### Computed ionisation energy, minimum direct gap and electron affinity for films with (110) faces

Using r2SCAN in VASP, we calculated the ionisation energy, minimum direct gap and electron affinity of 8 films with (110) faces, and the results are collected in the table below. The crystal structures had already been relaxed with PBEsol before these calculations were made.

\begin{tabular}{lrrrrr}
\hline
crystal & crystal structure & film & ionisation energy (eV) & minimum direct gap (eV) & electron affinity (eV) \\
\hline
C(110) & diamond & 20.1 Å, H-capped & 2.974 & 2.376 & 0.6 \\
LiZnP(110) & – & 8 Å, Li at the surface & 4.208 & 1.952 & 2.6 \\
PbSnS2(110) & P4/mmm & 5.8 Å & 4.380 & 1.666 & 2.7 \\
SiGe(110) & zinc blende & 9.8 Å, H-capped & 4.675 & 1.321 & 3.4 \\
InSb(110) & zinc blende & 13.8 Å & 4.722 & 0.855 & 3.9 \\
CdSe(110) & zinc blende & 12.9 Å & 5.960 & 1.607 & 4.4 \\
NaBr(110) & rock salt & 12.5 Å & 6.264 & 4.480 & 1.8 \\
Lu2Si2O7(110) & C2/m & 15.9 Å & 6.929 & 4.714 & 2.2 \\
\hline
\end{tabular}

For minimum direct gap, Lu2Si2O7(110) sits at the upper end of the table with 4.714 eV and InSb(110) at the lower end with 0.855 eV. As a loose trend, the minimum direct gap is smaller in those crystals whose electron affinity is larger. The comparison of Lu2Si2O7(110) with C(110) goes against the trend. With 2.2 eV to 0.6 eV, Lu2Si2O7(110) has the larger electron affinity, but with 4.714 eV to 2.376 eV, its minimum direct gap is the larger of the two.